**Density and volume per atom of crystals of space group C2/c**

Unnamed-code calculations with PBEsol gave the density and volume per atom of the 12 crystals of space group C2/c in the table. The mean atomic mass is taken from the formula, not computed.

```
crystal  density (g/cm³)  mean atomic mass (u)  volume per atom (Å³)
In                  7.45                114.82                 25.61
LaMnO3              6.97                 48.37                 11.53
La                  6.88                138.91                 33.52
Ga                  6.46                 69.72                 17.92
LaNbO4              6.03                 49.30                 13.58
PdP2                5.69                 56.12                 16.39
Nb2O5               5.25                 37.97                 12.00
V3O5                4.87                 29.10                  9.93
Mg2NbN3             4.17                 30.59                 12.19
H2CBr2              3.08                 34.77                 18.73
P3N5                2.72                 20.37                 12.42
Rb                  1.57                 85.47                 90.26
```

Of all entries, Rb reaches the largest volume per atom, 90.26 Å³, while V3O5 has the smallest volume per atom, 9.93 Å³. Crystals with a higher mean atomic mass tend to have a larger volume per atom. An exception: LaMnO3 has a higher mean atomic mass than P3N5 (48.37 u against 20.37 u), yet its volume per atom is smaller (11.53 Å³ against 12.42 Å³).